### Crystals of four elements: elastic constant C33 and elastic constant C12

This table reports calculated elastic constant C33 and elastic constant C12 for 21 crystals of four elements. The calculations were made with SevenNet-0 in SevenNet 0.13.0.

| crystal | structure | C33 (GPa) | C12 (GPa) |
|---|---|---|---|
| KBa4P3O | I4/mcm | 49.28 | 16.5 |
| Al2CoPtRu2 | P4mm | 238.44 | 179.3 |
| YAl4BN6 | P3m1 | 348.21 | 267.0 |
| ZrHfCu6B | P4mm | 194.63 | 112.0 |
| La2RuBiO6 | R3 | 70.91 | 125.8 |
| Mg2HfTiO6 | P4/mmm | 342.88 | 173.2 |
| Sc2GaInN4 | P4/mmm | 340.22 | 131.5 |
| RbNaBeF4 | P6_3 | 46.42 | 20.0 |
| Ca2ZnCdO4 | P4/mmm | 196.12 | 80.5 |
| Sr2TiNbO6 | P4/mmm | 287.84 | 97.5 |
| KMg4AsO3 | P-6m2 | 45.83 | 65.0 |
| Sr2ZrTiS6 | P-3m1 | 80.60 | 35.3 |
| Al3GaSb2As2 | P3m1 | 102.39 | 38.8 |
| Co3Rh3WMo | P-4m2 | 264.04 | 223.4 |
| K2LiFeF6 | P-3m1 | 74.71 | 16.9 |
| Mg2ZnCuO4 | P-6m2 | 218.76 | 130.4 |
| ZrHf2CN2 | I4mm | 469.63 | 201.3 |
| MgZn5Cd2Se8 | P3m1 | 93.45 | 41.3 |
| KLaSn2O6 | P4/mmm | 256.48 | 74.6 |
| AlGaSbAs | P3m1 | 99.64 | 38.4 |
| BaRu2PbO6 | P4/mmm | 186.05 | 143.6 |

YAl4BN6 has the highest elastic constant C12 in the table, at 267.0 GPa, while KBa4P3O has the lowest, at 16.5 GPa. Where one crystal has a higher elastic constant C12 than another, its elastic constant C33 is in most cases higher too.

La2RuBiO6 does not fit this tendency: its elastic constant C12 is higher than that of Al3GaSb2As2 (125.8 GPa against 38.8 GPa), yet its elastic constant C33 is lower (70.91 GPa against 102.39 GPa). The 3 crystals that contain nitrogen have a mean elastic constant C12 of 199.9 GPa, and the others one of 89.6 GPa. Whether each of these crystals can actually be made is not shown by such calculations. Some are known only on paper.